Maximum shift of a host atom, outward shift of the neighbours and defect formation energy of silicon vacancies in crystals that contain germanium: calculated values

The following table gives calculated values of the maximum shift of a host atom, outward shift of the neighbours and defect formation energy for 16 silicon vacancies in crystals that contain germanium. All calculations were carried out with PBE in GPAW.

<table>
<tr><th>crystal</th><th>crystal structure</th><th>defect</th><th>max. shift of a host atom (Å)</th><th>mean outward shift of neighbours (Å)</th><th>defect formation energy (eV)</th></tr>
<tr><td>Ta2W2Si7Ge</td><td>Imm2</td><td>Si vacancy (site 2 of 7), cell of 23 atoms</td><td>0.11</td><td>0.000</td><td>2.893</td></tr>
<tr><td>Si11Ge</td><td>P-4m2</td><td>Si vacancy (site 3 of 6), cell of 47 atoms</td><td>0.14</td><td>-0.114</td><td>3.394</td></tr>
<tr><td>Si2Ge</td><td>Imm2</td><td>Si vacancy (next to 2 Ge and 2 Si), cell of 29 atoms</td><td>0.24</td><td>-0.155</td><td>3.197</td></tr>
<tr><td>Si9Ge5</td><td>C2</td><td>Si vacancy (site 2 of 5), cell of 27 atoms</td><td>0.28</td><td>-0.241</td><td>3.212</td></tr>
<tr><td>Si5Ge</td><td>I-4m2</td><td>Si vacancy (site 2 of 3), cell of 29 atoms</td><td>0.34</td><td>-0.255</td><td>3.694</td></tr>
<tr><td>Si2GeSn</td><td>P3m1</td><td>Si vacancy (next to 1 Ge and 3 Sn), cell of 35 atoms</td><td>0.36</td><td>-0.317</td><td>1.080</td></tr>
<tr><td>Si3Ge5</td><td>P3m1</td><td>Si vacancy (site 1 of 3), cell of 31 atoms</td><td>0.36</td><td>-0.055</td><td>2.237</td></tr>
<tr><td>SiGeN2O</td><td>Cm</td><td>Si vacancy, cell of 29 atoms</td><td>0.36</td><td>0.123</td><td>12.215</td></tr>
<tr><td>Si4GeSnC4</td><td>P3m1</td><td>Si vacancy (site 3 of 4), cell of 29 atoms</td><td>0.40</td><td>0.276</td><td>5.603</td></tr>
<tr><td>Si4Ge</td><td>R-3m</td><td>Si vacancy (site 2 of 4), cell of 29 atoms</td><td>0.40</td><td>-0.173</td><td>3.540</td></tr>
<tr><td>Si13Ge3</td><td>Pm</td><td>Si vacancy (site 10 of 13), cell of 31 atoms</td><td>0.41</td><td>-0.071</td><td>3.146</td></tr>
<tr><td>Si7Ge</td><td>P-43m</td><td>Si vacancy (next to 4 Si), cell of 31 atoms</td><td>0.45</td><td>-0.292</td><td>3.452</td></tr>
<tr><td>SiGe</td><td>Cm</td><td>Si vacancy (site 4 of 4), cell of 31 atoms</td><td>0.45</td><td>-0.129</td><td>2.759</td></tr>
<tr><td>SiGeO4</td><td>C222_1</td><td>Si vacancy, cell of 23 atoms</td><td>0.54</td><td>-0.242</td><td>14.368</td></tr>
<tr><td>Si3GePb3C5</td><td>P3m1</td><td>Si vacancy (site 3 of 3), cell of 35 atoms</td><td>0.59</td><td>0.590</td><td>0.553</td></tr>
<tr><td>Si6Ge5Sn</td><td>P3m1</td><td>Si vacancy (site 4 of 6), cell of 35 atoms</td><td>1.98</td><td>-0.530</td><td>2.598</td></tr>
</table>

Of all the crystals listed, the Si vacancy in Si3GePb3C5 had the largest outward shift of the neighbours and the Si vacancy in Si6Ge5Sn the smallest. In this table, knowing the outward shift of the neighbours of a crystal said little about its maximum shift of a host atom. All defects were treated as neutral. Their energies were given for atoms exchanged with the pure elements.